**Density, mean nearest-neighbour distance and density of states near the Fermi level across crystals of space group P4/mmm that contain selenium**

We calculate the density, mean nearest-neighbour distance and density of states near the Fermi level of 12 crystals of space group P4/mmm that contain selenium with PBE, running VASP 6.6.1, and collect the results in this table. The formula alone fixes the mean atomic mass, so this column is not a calculated result. Expect slightly low densities here: PBE usually gives volumes a little larger than measured. Whether all of these crystals can be made lies outside what these calculations show. Some are known only on paper.

```
crystal     density (g/cm³)  mean nearest-neighbour distance (Å)  DOS within 0.2 eV of the Fermi level (states/eV per atom)  mean atomic mass (u)
Li3SeS2               2.849                                2.685                                                      0.311                  27.3
MoSeO6                4.203                                1.876                                                      0.520                  33.9
Sr2TiBiSe6            5.048                                2.770                                                      0.475                  90.6
WMoSe6                5.168                                2.468                                                      0.781                  94.2
Ba2VAlSe6             5.342                                2.711                                                      0.745                  82.6
AlSnAsSe              5.401                                2.831                                                      0.263                  74.9
Ba2TaAlSe6            5.893                                2.737                                                      0.220                  95.6
ScAgSe2               5.980                                2.756                                                      0.337                  77.7
CaOsSeO2              6.722                                2.271                                                      0.434                  68.3
VPbSeO2               7.568                                2.265                                                      0.373                  73.8
AgBiSe2               7.742                                2.882                                                      0.273                 118.7
Hg4Te2SeS             9.230                                2.905                                                      0.569                 146.1
```

The mean nearest-neighbour distance ranges from 1.876 Å for MoSeO6 to 2.905 Å for Hg4Te2SeS. In most cases, a crystal whose mean nearest-neighbour distance is larger also has a higher mean atomic mass. The tendency does not hold for AlSnAsSe and WMoSe6. Although AlSnAsSe has a larger mean nearest-neighbour distance (2.831 Å, against 2.468 Å for WMoSe6), its mean atomic mass of 74.9 u is lower than the 94.2 u of WMoSe6. Li3SeS2 also breaks the tendency: its mean nearest-neighbour distance of 2.685 Å is larger than the 2.265 Å of VPbSeO2, yet its mean atomic mass of 27.3 u is lower than the 73.8 u of VPbSeO2. Nearly equal mean nearest-neighbour distances (2.685 Å for Li3SeS2, 2.711 Å for Ba2VAlSe6) go with clearly different mean atomic masses (27.3 u and 82.6 u).